13 crystals that contain selenium. Columns: formation energy and volume per atom. Values calculated with PBE+D3(BJ), run in the unnamed plane-wave code. Note on mean atomic mass: derived from the formula only.

| crystal | structure | formation energy (eV/atom) | mean atomic mass (u) | volume per atom (Å³) |
|---|---|---|---|---|
| Ga2Tl2TeSe3 | R3m | -0.25 | 114 | 28.34 |
| Ga2Tl2TeSe3 | P3m1 | -0.26 | 114 | 28.61 |
| W3MoTeSe7 | Pm | -0.44 | 111 | 20.95 |
| PtMoSe4 | P-6m2 | -0.26 | 101 | 20.09 |
| Re3WSe2S6 | P3m1 | -0.45 | 91 | 17.73 |
| ZrHf3Te3Se3S2 | Cm | -1.22 | 109 | 25.55 |
| NbPtSe4 | P2/m | -0.44 | 101 | 21.38 |
| HfPtSe2S2 | P2/m | -0.89 | 99 | 21.46 |
| Sb2TeSe2 | R-3m | -0.20 | 106 | 27.93 |
| TaNbSeO3 | P31m | -1.81 | 67 | 14.23 |
| Ta2SeS3 | P3m1 | -1.09 | 90 | 19.09 |
| TaMo2SnSe6S2 | P-6m2 | -0.56 | 86 | 20.60 |
| Mo4TeSe4S3 | P3m1 | -0.73 | 77 | 19.25 |

Crystals with a higher mean atomic mass mostly have a larger volume per atom as well. W3MoTeSe7 and HfPtSe2S2 go against the trend. Mean atomic mass: 111 u and 99 u. Volume per atom: 20.95 Å³ and 21.46 Å³, so the volume per atom of W3MoTeSe7 is smaller. Crystals that contain tellurium: 6, mean volume per atom 25.11 Å³. All others: mean 19.23 Å³. Of all entries, Ga2Tl2TeSe3 (P3m1) has the largest volume per atom and TaNbSeO3 the smallest (28.61 Å³ and 14.23 Å³).